In the table, 9 crystals that contain boron are given with their elastic constant C13, band gap and c-axis product of resistivity and mean free path, which were obtained from PBEsol calculations in GPAW.

```
crystal  structure  C13 (GPa)  band gap (eV)  c-axis product of resistivity and mean free path (×10⁻¹⁶ Ω m²)
Ta2B     CdI2 type     117.01            0.0                                                          11.769
ZrHfSiB     P4/mmm      40.02            0.0                                                          11.666
NbB2        P6/mmm     193.80            0.0                                                           5.753
VB2         P6/mmm     135.38            0.0                                                           6.329
TaB2        P6/mmm     209.16            0.0                                                           5.675
HfB2        P6/mmm     134.56            0.0                                                          22.940
TiVB2       P4/mmm      69.27            0.0                                                           8.402
MoB2        P6/mmm     243.98            0.0                                                           4.558
HfTiB2      P4/mmm      57.53            0.0                                                           6.583
```

Of all crystals in the table, ZrHfSiB has the lowest elastic constant C13 (40.02 GPa) and MoB2 the highest (243.98 GPa). Crystals with a higher elastic constant C13 tend to have a smaller c-axis product of resistivity and mean free path. This does not hold for every pair. HfB2 has a higher elastic constant C13 than HfTiB2 (134.56 GPa against 57.53 GPa), but a larger c-axis product of resistivity and mean free path (22.940 ×10⁻¹⁶ Ω m² against 6.583 ×10⁻¹⁶ Ω m²). It is known that PBEsol tends to give band gaps smaller than the measured values.